This table gives calculated substitution energy and gap between filled and empty levels of 6 selenium-doped crystals that contain tellurium. The calculations were done with PBE in Quantum ESPRESSO 7.5.

| crystal | crystal structure | defect | substitution energy (eV) | gap between filled and empty levels (eV) |
|---|---|---|---|---|
| Zn2TeS | R3m | Se-doped, cell of 28 atoms | 0.017 | 0.34 |
| Cd3HgTe4 | R3m | Se-doped, cell of 32 atoms | -0.232 | 0.00 |
| CdTe | zinc blende | Se-doped, cell of 32 atoms | -0.260 | 0.53 |
| ZnCd3Te4 | P-43m | Se-doped, cell of 32 atoms | -0.289 | 0.66 |
| MgCdTe2 | P-4m2 | Se-doped, cell of 32 atoms | -0.457 | 1.33 |
| ZrGeTe | P4/nmm | Se-doped, cell of 24 atoms | -0.646 | 0.00 |

Gap between filled and empty levels and substitution energy do not appear to be linked in any clear way here. The defects are neutral, and their energies are for atoms exchanged with the pure elements.